### Calculated electron affinity and minimum direct gap for films that contain antimony

This table covers 7 films that contain antimony. For each, the electron affinity and minimum direct gap were computed with MS2. VASP 6.6.1 was used. For the structures, an earlier relaxation with PBEsol was used.

\begin{tabular}{lrrrr}
\hline
crystal & crystal structure & film & electron affinity (eV) & minimum direct gap (eV) \\
\hline
NaSbTe2(11-20) & R-3m & 10.9 Å & 3.97 & 0.6 \\
Ge15Sb2N18(0001) & – & 8 Å, Sb at the surface & 4.44 & 0.8 \\
GaInSb2(11-20) & R3m & 8.9 Å & 3.95 & 1.0 \\
AlSb(10-10) & wurtzite & 11.3 Å & 3.82 & 1.3 \\
LiSbTe2(11-20) & R-3m & 8.5 Å & 4.03 & 1.0 \\
Al2SbAs(11-20) & P3m1 & 10.4 Å & 3.95 & 1.5 \\
InAlSb2(11-20) & R3m & 6.7 Å & 4.75 & 0.4 \\
\hline
\end{tabular}

When the crystals are compared, a larger minimum direct gap is usually matched by a smaller electron affinity. Ge15Sb2N18(0001) is an exception. Its minimum direct gap is larger than that of NaSbTe2(11-20) (0.8 eV against 0.6 eV). Yet its electron affinity, 4.44 eV, is larger than that of NaSbTe2(11-20), 3.97 eV. Of all entries, the electron affinity of InAlSb2(11-20) is largest (4.75 eV). That of AlSb(10-10) is smallest (3.82 eV).